The table lists bulk modulus and volume per atom for 16 crystals of three elements, calculated with PET-MAD-S 1.6 in UPET.

| crystal | structure | bulk modulus (GPa) | volume per atom (Å³) |
|---|---|---|---|
| VSiC2 | R3m | 220 | 10.9 |
| Pd3Pb2As | R-3m | 102 | 19.4 |
| NaAuTe | P6_3/mmc | 35 | 26.8 |
| TaMoN2 | Pnnm | 278 | 10.4 |
| Rb2LiAu3 | P-3m1 | 21 | 32.1 |
| Ge2SnPb | Pm | 47 | 30.5 |
| W2MoSi6 | C222 | 201 | 13.3 |
| Al5Sb2P3 | R3m | 65 | 23.9 |
| Al2CuRu | Cmmm | 158 | 13.0 |
| Ga5Sb3P2 | Imm2 | 58 | 25.1 |
| Hf4BC3 | Pm-3m | 199 | 12.8 |
| TiWO5 | Cc | 110 | 11.4 |
| SiCN2 | Pmn2_1 | 207 | 8.9 |
| GeSnPb4 | P3m1 | 38 | 37.3 |
| Zr2Ti3N5 | C2/m | 234 | 10.7 |
| NbNF | Cmmm | 187 | 12.6 |

Where the bulk modulus is higher, the volume per atom is mostly smaller. Against the trend, W2MoSi6, although its bulk modulus (201 GPa) is higher than that of TiWO5 (110 GPa), has a volume per atom of 13.3 Å³, which is larger than the 11.4 Å³ of TiWO5. Bulk modulus: 234 GPa (Zr2Ti3N5) against 207 GPa (SiCN2). Volume per atom: 10.7 Å³ (Zr2Ti3N5) against 8.9 Å³ (SiCN2). Here too the bulk modulus of Zr2Ti3N5 is higher and its volume per atom is larger, contrary to the tendency.